Films that contain oxygen: density of states near the Fermi level and work function

The table lists density of states near the Fermi level and work function for 7 films that contain oxygen. All values were calculated with optB86b-vdW in VASP. Before these calculations, all structures had been relaxed with PBE.

```
crystal      crystal structure                    film  DOS within 0.2 eV of the Fermi level (states/eV per atom)  work function (eV)
SrCuO2(001)               Cmcm                   6.0 Å                                                        0.7               3.657
V2SeO3(100)                  –  9 Å, Se at the surface                                                        0.5               5.335
V2SO3(100)                   –   9 Å, S at the surface                                                        0.4               5.999
NbWO4(100)               I-4m2                   8.0 Å                                                        0.3               3.860
Ti2O(10-10)          CdI2 type                  12.9 Å                                                        1.1               3.805
VO2(100)                     –   9 Å, O at the surface                                                        0.4               5.940
CsO2(100)               I4/mmm                   4.5 Å                                                        2.1               3.677
```

At the top of the range in density of states near the Fermi level stands CsO2(100) with 2.1 states/eV per atom. At the bottom stands NbWO4(100) with 0.3 states/eV per atom. As a rule, the entries with a higher density of states near the Fermi level are those with a smaller work function. The trend does not hold for V2SO3(100) and NbWO4(100). Although the density of states near the Fermi level of V2SO3(100) is higher (0.4 states/eV per atom versus 0.3 states/eV per atom), its work function is larger (5.999 eV versus 3.860 eV). Averaged over the 3 crystals that contain vanadium, the density of states near the Fermi level is 0.4 states/eV per atom. The remaining crystals average 1.1 states/eV per atom.